The effective electron mass, band gap, volume per atom and effective hole mass below were calculated for 9 crystals that contain oxygen with PBE, using GPAW 26.7.0.

| crystal | electron mass (mₑ) | band gap (eV) | volume per atom (Å³) | hole mass (mₑ) |
|---|---|---|---|---|
| LiCoO2 (R-3m) | 1.56 | 1.021 | 8.30 | 3.955 |
| MgZnRh4O8 (F-43m) | 0.57 | 0.776 | 11.56 | 2.547 |
| ZnPdPb2O6 (R3) | 1.44 | 0.354 | 13.27 | 1.375 |
| TaVO5 (Cm) | 3.49 | 1.635 | 13.37 | 2.224 |
| LaTi2TaO8 (I-4m2) | 1.11 | 2.535 | 13.43 | 1.363 |
| TaSbO4 (Cmmm) | 0.47 | 0.980 | 13.86 | 1.449 |
| Ba3Zr2TiO9 (P-3m1) | 0.65 | 2.496 | 14.36 | 1.219 |
| LaNbO4 (Cmmm) | 0.84 | 2.005 | 14.97 | 1.355 |
| Na6AgAuO2 (Fm-3m) | 0.21 | 0.716 | 19.99 | 0.464 |

As volume per atom rises, effective hole mass mostly falls. TaVO5 and ZnPdPb2O6 break the pattern. The volume per atom of TaVO5 is larger (13.37 Å³ against 13.27 Å³), but its effective hole mass is larger (2.224 mₑ against 1.375 mₑ). Volume per atom ranges from 8.30 Å³ for LiCoO2 to 19.99 Å³ for Na6AgAuO2. Volumes from PBE are usually slightly larger than measured ones, which makes densities slightly too low.